### Films with (001) faces: density of states near the Fermi level and maximum atomic spin moment

Let us work through a set of 12 films with (001) faces. Their density of states near the Fermi level and maximum atomic spin moment were calculated with Quantum ESPRESSO at the PBEsol level and are listed below.

| crystal | crystal structure | film | DOS within 0.2 eV of the Fermi level (states/eV per atom) | max. spin moment of an atom (μB) |
|---|---|---|---|---|
| LiFeO2(001) | I4_1/amd | 6.1 Å | 0.37 | 3.304 |
| Fe2CoPd(001) | Cmcm | 6.1 Å | 0.98 | 3.038 |
| FeCo(001) | Imma | 15.9 Å | 0.74 | 2.837 |
| LaMnSi2(001) | Cmcm | 8.0 Å | 0.64 | 2.670 |
| MnSi(001) | P2_13 | 9.0 Å | 0.57 | 2.572 |
| FeCo2(001) | I4/mmm | 10.6 Å | 1.29 | 2.508 |
| AlGa2Fe4(001) | – | 10 Å, Ga at the surface | 0.67 | 2.194 |
| CoPt(001) | C2/m | 17.7 Å | 1.12 | 2.041 |
| CoNi(001) | Pmmn | 17.1 Å | 1.16 | 1.944 |
| Co5Pt(001) | P2/m | 12.2 Å | 1.08 | 1.932 |
| Co3CuPd(001) | – | 8 Å, Cu at the surface | 1.12 | 1.907 |
| Co(001) | fcc | 3.5 Å | 1.28 | 1.825 |

- As a rule, a higher density of states near the Fermi level tends to come with a smaller maximum atomic spin moment in this table, though not in every case.
- An exception appears with FeCo2(001) and Co5Pt(001). Although FeCo2(001) has the higher density of states near the Fermi level (1.29 states/eV per atom against 1.08 states/eV per atom), its maximum atomic spin moment of 2.508 μB is larger than the 1.932 μB of Co5Pt(001).
- Of all the crystals listed, FeCo2(001) has the highest density of states near the Fermi level, 1.29 states/eV per atom, while LiFeO2(001) has the lowest, 0.37 states/eV per atom.